Computed values for films with (110) faces: electron affinity, ionisation energy and minimum direct gap

Below, the electron affinity, ionisation energy and minimum direct gap of 11 films with (110) faces are shown. These values were obtained from r2SCAN+D3(BJ) calculations in GPAW. Before these calculations, the structures had been relaxed with PBEsol.

| crystal | crystal structure | film | electron affinity (eV) | ionisation energy (eV) | minimum direct gap (eV) |
|---|---|---|---|---|---|
| LuAuSn(110) | half-Heusler | 4.6 Å | 3.609 | 3.887 | 0.4 |
| InAs(110) | zinc blende | 6.5 Å | 4.484 | 5.112 | 1.2 |
| SiC(110) | zinc blende | 9.2 Å, H-capped | 2.890 | 5.317 | 2.4 |
| CuCl(110) | zinc blende | 9.4 Å | 3.956 | 5.401 | 1.4 |
| Cd2TeSe(110) | – | 9 Å, Te at the surface | 3.810 | 5.440 | 1.6 |
| CsBr(110) | CsCl type | 12.0 Å | 0.690 | 5.468 | 4.8 |
| GaP(110) | – | 10 Å, P at the surface | 4.374 | 5.596 | 1.9 |
| AlP(110) | zinc blende | 15.5 Å | 4.467 | 6.010 | 1.9 |
| Li3Ag2I5(110) | – | 10 Å, Ag at the surface | 3.807 | 6.078 | 2.3 |
| NaCl(110) | rock salt | 5.9 Å | 1.492 | 6.373 | 4.9 |
| Na2BrCl(110) | P4/mmm | 14.4 Å | 1.387 | 6.859 | 5.5 |

At the top of the range in minimum direct gap stands Na2BrCl(110), with 5.5 eV. At the bottom stands LuAuSn(110), with 0.4 eV. Crystals with a higher ionisation energy mostly have a larger minimum direct gap as well. This is a tendency, not a strict rule. One exception is GaP(110) compared with SiC(110): GaP(110) has the higher ionisation energy of the two (5.596 eV against 5.317 eV), yet its minimum direct gap is smaller (1.9 eV against 2.4 eV). Cd2TeSe(110) and CsBr(110) have nearly the same ionisation energy: 5.440 eV and 5.468 eV. Their minimum direct gap differs clearly, 1.6 eV against 4.8 eV. A mean minimum direct gap of 3.9 eV is obtained for the 3 crystals that contain chlorine. The remaining crystals give 2.1 eV.